The following table gives change in volume per atom and gap between filled and empty levels for 7 potassium-doped crystals that contain hydrogen. These are calculated values, obtained with VASP at the PBEsol level.

```
crystal   crystal structure                     defect  change in volume (%)  gap between filled and empty levels (eV)
SrH2                   Pnma  K-doped, cell of 24 atoms                -1.089                                     0.000
RbMgH3     cubic perovskite  K-doped, cell of 40 atoms                -0.801                                     2.150
Ba2H3NO6              P-62m  K-doped, cell of 24 atoms                -0.566                                     0.000
CsRbH2               P4/mmm  K-doped, cell of 32 atoms                -1.618                                     2.102
CsRb3H4               Pm-3m  K-doped, cell of 32 atoms                -2.478                                     2.380
CsHSO4               P2_1/c  K-doped, cell of 28 atoms                -3.278                                     5.596
CsH               rock salt  K-doped, cell of 54 atoms                -1.089                                     2.062
```

Crystals whose change in volume per atom is larger mostly show a smaller gap between filled and empty levels. This does not hold for every pair. K-doped RbMgH3 has the larger change in volume per atom (-0.801 % against -1.089 % for K-doped SrH2), yet its gap between filled and empty levels is larger: 2.150 eV against 0.000 eV. The 4 crystals that contain caesium have a mean gap between filled and empty levels of 3.035 eV, against 0.717 eV for the remainder.